For each of 15 point defects in crystals that contain silicon, the maximum gap near the Fermi level, outward shift of the neighbours and maximum shift of a host atom were calculated with PBEsol in Quantum ESPRESSO 7.5 and entered in the table below.

| crystal | crystal structure | defect | max. gap near the Fermi level (eV) | mean outward shift of neighbours (Å) | max. shift of a host atom (Å) |
|---|---|---|---|---|---|
| Si3Ge4 | R3m | Ge-on-Si antisite (site 6 of 6), cell of 42 atoms | 0.4 | 0.040 | 0.046 |
| Si3Ge3N8 | P-6 | N vacancy (next to 3 Ge), cell of 27 atoms | 1.5 | −0.114 | 0.114 |
| SiGe5N8 | F-43m | N vacancy (next to 4 Ge), cell of 27 atoms | 0.9 | −0.007 | 0.161 |
| Ge2SiN4 | R3m | N vacancy (site 3 of 4), cell of 27 atoms | 0.9 | −0.033 | 0.172 |
| SiC | zinc blende | Si vacancy, cell of 53 atoms | 0.5 | 0.176 | 0.176 |
| Zr3Si3N8 | R3 | N vacancy (next to 3 Si), cell of 27 atoms | 1.1 | 0.017 | 0.178 |
| ZrSi3O8 | P3 | O vacancy (site 3 of 4), cell of 35 atoms | 4.8 | −0.364 | 0.432 |
| Si2Ge3SnN8 | Pm | Sn-on-Si antisite (site 1 of 2), cell of 28 atoms | 2.0 | 0.209 | 0.460 |
| Si3GeO8 | C2 | Si vacancy (site 1 of 2), cell of 23 atoms | 2.7 | −0.224 | 0.527 |
| SnSiO4 | P-42_1m | O vacancy (3-fold site), cell of 23 atoms | 1.8 | −0.031 | 0.590 |
| Si | Cmcm | Si vacancy (site 2 of 2), +1% biaxial strain in the (11-20) plane, cell of 31 atoms | 0.5 | 0.420 | 0.706 |
| YScSi2O7 | C2 | Si vacancy, cell of 32 atoms | 2.9 | −0.091 | 0.912 |
| SiGeO4 | I-4 | Ge vacancy, cell of 29 atoms | 3.3 | −0.322 | 1.000 |
| TiSi2O6 | C222 | Si vacancy, cell of 35 atoms | 2.6 | −0.295 | 1.204 |
| ZrSiO4 | Imm2 | Si vacancy, cell of 35 atoms | 2.6 | −0.267 | 1.946 |

No crystal in the table exceeds the Si vacancy in Si in outward shift of the neighbours (0.420 Å), and none falls below the O vacancy in ZrSi3O8 (−0.364 Å). Sorting the table by maximum gap near the Fermi level shows the outward shift of the neighbours decreasing for the most part. The tendency fails for the Sn-on-Si antisite in Si2Ge3SnN8 relative to the N vacancy in Ge2SiN4: the maximum gap near the Fermi level is larger for the Sn-on-Si antisite in Si2Ge3SnN8 (2.0 eV, as against 0.9 eV), whereas the outward shift of the neighbours is larger (0.209 Å, as against −0.033 Å). Another exception is found for the Si vacancy in YScSi2O7 and the Si vacancy in TiSi2O6. The maximum gap near the Fermi level of the Si vacancy in YScSi2O7 (2.9 eV) is larger than that of the Si vacancy in TiSi2O6 (2.6 eV), whereas the outward shift of the neighbours of the Si vacancy in YScSi2O7, at −0.091 Å, is larger than the −0.295 Å obtained for the Si vacancy in TiSi2O6. A mean outward shift of the neighbours of −0.228 Å is found for the 7 crystals that contain oxygen, and of 0.088 Å for the rest.